Computed density of states near the Fermi level and Fermi velocity for crystals of two elements

The 7 crystals of two elements in the table below were treated with SCAN in GPAW, and their calculated density of states near the Fermi level and Fermi velocity are listed. The crystal structures used in these calculations had previously been relaxed with PBE+D3(BJ). The column for mean atomic mass requires no calculation, since it is fixed by the formula of each crystal.

```
crystal	DOS within 0.2 eV of the Fermi level (states/eV per atom)	mean Fermi velocity (×10⁵ m/s)	mean atomic mass (u)
NbS2 (R3m)	0.841	2.5	52.3
TaS2 (R3m)	0.711	2.8	81.7
CoI2 (P4/mmm)	0.649	3.5	104.2
TiSe2 (CdI2 type)	0.240	4.0	68.6
WGe2 (I4/mmm)	0.175	4.8	109.7
TaS2 (CdI2 type)	0.456	5.7	81.7
WAs2 (I4/mmm)	0.535	5.8	111.2
```

The highest density of states near the Fermi level in the table is that of NbS2 (0.841 states/eV per atom), and the lowest is that of WGe2 (0.175 states/eV per atom). Broadly speaking, the density of states near the Fermi level and the Fermi velocity move in opposite directions: where the former is higher, the latter is usually lower. The comparison of WAs2 with TiSe2 runs counter to this trend. Although WAs2 has the higher density of states near the Fermi level of the two (0.535 states/eV per atom against 0.240 states/eV per atom), its Fermi velocity is higher (5.8 ×10⁵ m/s against 4.0 ×10⁵ m/s). Crystals that contain sulfur, of which there are 3, show a mean density of states near the Fermi level of 0.669 states/eV per atom, against 0.400 states/eV per atom for the rest of the table.